# Table of effective electron mass and volume per atom for crystals that contain selenium

This table gives effective electron mass and volume per atom for 9 crystals that contain selenium. They were computed in GPAW 26.7.0 at the PBE level. These results do not establish that every listed crystal can be synthesized. Some are known only from calculations.

```
crystal	structure	electron mass (mₑ)	volume per atom (Å³)
Sr3SnSe	P3m1	0.17	40.638
Hf2SeSCl4	P4/mmm	0.58	31.845
Mg2Cd2Te2SeS	Pmm2	0.14	30.400
MgZnSe2	P3m1	0.13	25.178
ZnCd2SeS2	Imm2	0.11	25.018
ZnBeCd2Se4	Pm	0.11	24.726
Sc2GeSe4	I-4m2	0.47	23.728
MgZnSe2	R-3m	0.22	20.104
MgMn2Se3	Cmcm	0.76	19.892
```

The volume per atom and the effective electron mass show no clear relation in this table. Averaged over the 4 crystals that contain zinc, the effective electron mass is 0.14 mₑ. For the rest it is 0.42 mₑ.